Elastic constant C13, elastic constant C33 and formation energy of crystals of space group P-6m2

The values of elastic constant C13, elastic constant C33 and formation energy shown here for 10 crystals of space group P-6m2 were obtained from calculations with SevenNet-0, run in SevenNet.

```
crystal    C13 (GPa)  C33 (GPa)  formation energy (eV/atom)
Ag2BiSb           61        115                        0.11
Co4SnP           120        320                       -0.03
AlCo4Si           93        411                       -0.36
LaGaCd            41         41                       -0.50
MgPbSeS           39        124                       -0.84
Gd2GaAu2P         76         93                       -0.90
MgZnNF            72        151                       -1.23
Na3BrCl2          10         50                       -1.77
Mg5HgO6           79        166                       -2.19
Lu2GaInO6        120        209                       -2.71
```

Crystals with a higher elastic constant C33 tend to have a higher elastic constant C13 as well, though not in every case. The comparison of MgPbSeS with Gd2GaAu2P runs against the tendency: the elastic constant C33 of MgPbSeS is higher (124 GPa against 93 GPa), whereas its elastic constant C13 is lower (39 GPa against 76 GPa). The highest elastic constant C33 in the table belongs to AlCo4Si (411 GPa), the lowest to LaGaCd (41 GPa).